PBEsol calculations in the unnamed code give the change in volume per atom, maximum gap near the Fermi level and distance to the site's neighbours of the 6 point defects in crystals that contain barium listed here.

```
crystal     crystal structure                      defect  change in volume (%)  max. gap near the Fermi level (eV)  mean distance to neighbours (Å)
BaTiO3                   Amm2  Cs-doped, cell of 40 atoms                  1.68                                2.31                             2.91
Ba3SrTa2O9             P6_3/m   S-doped, cell of 30 atoms                  1.26                                2.94                             2.64
BaSrCd4P4                C2/m  Ge-doped, cell of 30 atoms                  0.73                                0.54                             2.69
BaNiO2                   Cmcm                      25% Al                  0.55                                0.58                             1.86
BaTe                rock salt  Bi-doped, cell of 32 atoms                  0.33                                0.99                             3.51
BaScCuSe3                Cmcm  As-doped, cell of 36 atoms                 -0.02                                0.42                             2.36
```

In most cases, the crystals with the larger change in volume per atom also have the larger maximum gap near the Fermi level. One exception is Ge-doped BaSrCd4P4. Its change in volume per atom is larger than that of Bi-doped BaTe, 0.73 % against 0.33 %, but its maximum gap near the Fermi level is smaller, 0.54 eV against 0.99 eV. Of all entries, S-doped Ba3SrTa2O9 has the largest maximum gap near the Fermi level (2.94 eV) and As-doped BaScCuSe3 the smallest (0.42 eV).